The values in the following table, the density and volume per atom of 17 crystals that contain zinc, were obtained from PBE calculations in SIESTA 5.4.2. Volumes from PBE tend to be slightly larger than measured ones, which makes the densities come out slightly too low.

| crystal | density (g/cm³) | volume per atom (Å³) |
|---|---|---|
| ZnPd (R-3m) | 9.65 | 14.79 |
| MgZn3O4 (Pm-3m) | 5.89 | 10.02 |
| Zn2GeSnN4 (Pc) | 6.04 | 13.00 |
| Zn2Cd2TeS3 (Pmm2) | 4.70 | 25.57 |
| Zn2GePbO6 (R3) | 7.24 | 11.61 |
| Zn2Hg3Te4Se (Imm2) | 6.92 | 31.72 |
| ZnCdTeSe (P3m1) | 5.46 | 29.20 |
| Zn3As2 (Pn-3m) | 5.54 | 20.73 |
| Zn4Se3O (Amm2) | 5.12 | 20.87 |
| Ba2ZnN2 (I4/mmm) | 5.33 | 22.94 |
| Lu2Zn17 (R-3m) | 8.42 | 15.16 |
| Zr3Zn (Pmm2) | 6.67 | 21.09 |
| Zn2CuAuGe2 (R3m) | 8.26 | 17.98 |
| Cu2ZnSnS4 (Pmn2_1) | 4.44 | 20.56 |
| ZnO (wurtzite) | 5.49 | 12.30 |
| ZnBi3N (Pm-3m) | 9.37 | 25.04 |
| MgZnO2 (P3m1) | 4.08 | 12.38 |

In this table, the density and the volume per atom show no clear relation to each other. Throughout, density is taken as the mean atomic mass divided by the volume per atom, where a mass in u and a volume in Å³ give g/cm³ after multiplication by 1.6605. At 9.65 g/cm³, the density of ZnPd is the highest in the table. At the other end stands MgZnO2, whose density of 4.08 g/cm³ is the lowest. ZnCdTeSe and ZnO have nearly the same density, 5.46 g/cm³ and 5.49 g/cm³, but clearly different volumes per atom, 29.20 Å³ and 12.30 Å³.